## A table of maximum shift of a host atom and outward shift of the neighbours for tellurium vacancies

The table below lists the maximum shift of a host atom and outward shift of the neighbours of 7 tellurium vacancies. All values were calculated with MACE-MPA-0 using MACE.

| crystal | crystal structure | defect | max. shift of a host atom (Å) | mean outward shift of neighbours (Å) |
|---|---|---|---|---|
| Sn3PbTe4 | Pm-3m | Te vacancy (next to 2 Pb and 4 Sn), cell of 31 atoms | 0.07 | 0.1 |
| Ba2CuTeO2 | P4/mmm | Te vacancy, cell of 23 atoms | 0.10 | 0.0 |
| ZrTe5 | – | Te vacancy (next to 4 Te and 2 Zr), sheet, cell of 35 atoms | 0.12 | 0.0 |
| FeTe | NiAs type | Te vacancy, cell of 31 atoms | 0.13 | 0.1 |
| ScInTe2 | R3m | Te vacancy (site 1 of 2), cell of 27 atoms | 0.31 | 0.2 |
| InSb3Te6 | – | Te vacancy (site 1 of 6), sheet, cell of 19 atoms | 0.37 | 0.1 |
| WTe2 | – | Te vacancy, sheet, cell of 35 atoms | 0.38 | -0.2 |

Knowing the outward shift of the neighbours of a crystal here tells us little about its maximum shift of a host atom. The maximum shift of a host atom ranges from 0.07 Å for the Te vacancy in Sn3PbTe4 to 0.38 Å for the Te vacancy in WTe2.